The density, formation energy, maximum zone-centre phonon frequency without LO shift and volume per atom given below for 19 crystals of three elements were obtained from PBEsol calculations performed with the unnamed plane-wave code.

| crystal | structure | density (g/cm³) | formation energy (eV/atom) | max. phonon at Γ, no LO shift (cm⁻¹) | volume per atom (Å³) |
|---|---|---|---|---|---|
| TaAlO4 | Pbcn | 7.510 | −2.996 | 852 | 10.02 |
| Hf3GeO8 | P-4m2 | 9.472 | −2.938 | 712 | 10.75 |
| TaMo2N3 | P-6m2 | 11.415 | −0.767 | 621 | 10.06 |
| NbBiO4 | P-4m2 | 8.253 | −1.942 | 578 | 12.27 |
| Zn4Se3O | R3m | 5.461 | −0.716 | 499 | 19.55 |
| W2Mo3N5 | P-6m2 | 12.082 | −0.422 | 497 | 9.97 |
| Nb3P2C | R32 | 6.852 | −0.625 | 419 | 14.24 |
| Al2BiP | P3m1 | 4.756 | −0.115 | 414 | 25.65 |
| GePbP2 | I-42d | 6.181 | 0.108 | 373 | 22.95 |
| AlWSe4 | Cmmm | 6.680 | −0.301 | 352 | 21.82 |
| Nb2SeS | P-6m2 | 7.615 | −0.900 | 350 | 16.18 |
| Ti2CuMo | Heusler | 7.288 | −0.130 | 257 | 14.54 |
| Mg3Zn2Se5 | I4/mmm | 5.102 | −0.905 | 256 | 19.48 |
| Cu2AgRh | P3m1 | 10.489 | 0.145 | 251 | 13.37 |
| LiInTe2 | R-3m | 5.961 | −0.515 | 235 | 26.25 |
| TiTaNb2 | P4mm | 9.979 | 0.034 | 232 | 17.25 |
| Zn2HgSe3 | I2_12_12_1 | 7.216 | −0.381 | 222 | 21.80 |
| NaLiTe2 | P6_3/mmc | 4.324 | −0.655 | 207 | 27.37 |
| Cd2TeSe | I-42d | 5.777 | −0.469 | 182 | 31.00 |

- In most cases, a crystal whose density is higher has a volume per atom that is smaller.
- GePbP2 and Mg3Zn2Se5 depart from this trend: GePbP2 has the higher density (6.181 g/cm³ against 5.102 g/cm³), yet its volume per atom is larger (22.95 Å³ against 19.48 Å³).
- Because density equals the mean atomic mass divided by the volume per atom, the heavier atoms of GePbP2 (85 u, compared with 60 u for Mg3Zn2Se5) make it the denser of the two, even though its volume per atom is larger.
- W2Mo3N5 shows the highest density of all entries, 12.082 g/cm³. At the other end of the range lies NaLiTe2, with 4.324 g/cm³.
- Taking the 3 entries that contain molybdenum separately, we obtain a mean density of 10.262 g/cm³, against 6.977 g/cm³ for the rest of the table.